**Computed density, volume per atom and formation energy for crystals of space group Pm that contain antimony**

The 18 crystals of space group Pm that contain antimony in the table were treated with r2SCAN in VASP, and their density, volume per atom and formation energy are given as calculated.

```
crystal,density (g/cm³),volume per atom (Å³),formation energy (eV/atom)
Nb2SbPO10,4.27,13.846,-2.1711
Al2Ga2SbN3,4.99,14.858,-0.6783
Cu2Ag10Sn3Sb,9.59,18.213,0.0568
Ga8Sb2As3P3,5.01,23.196,-0.3747
Ga2SbP,5.01,24.200,-0.3157
Al2Ga2SbAs3,4.61,24.290,-0.4532
In3Ag3PbSb,8.42,24.572,0.0258
Al2GaIn5Sb2P6,4.55,25.736,-0.3345
AlIn7Sb2P6,4.81,27.174,-0.3179
AlIn5SbAs5,5.32,28.571,-0.3842
Ga3In5Sb5P3,5.29,29.127,-0.2271
AlGa2In5Sb5P3,5.14,29.148,-0.2452
Al5InSb5As,4.41,29.277,-0.2917
Al3Ga2In5Sb6As4,5.15,29.407,-0.2977
Al2Ga2In2Sb5As,5.11,30.000,-0.2479
Al2Ga3In5Sb10,5.32,32.064,-0.2208
AlGaIn2Sb4,5.25,32.144,-0.2188
Ge4Bi3SbTe10,6.42,33.265,-0.0976
```

The density ranges from 4.27 g/cm³ for Nb2SbPO10 to 9.59 g/cm³ for Cu2Ag10Sn3Sb. Crystals with a higher formation energy tend to have a higher density as well. The trend does not hold for Al5InSb5As relative to AlIn5SbAs5. The formation energy is higher for Al5InSb5As (-0.2917 eV/atom) than for AlIn5SbAs5 (-0.3842 eV/atom), while the density is lower for Al5InSb5As (4.41 g/cm³) than for AlIn5SbAs5 (5.32 g/cm³). Comparing Al2GaIn5Sb2P6 with Al2Ga2SbN3 gives a further deviation, since Al2GaIn5Sb2P6 combines the higher formation energy (-0.3345 eV/atom, against -0.6783 eV/atom for Al2Ga2SbN3) with the lower density (4.55 g/cm³, against 4.99 g/cm³).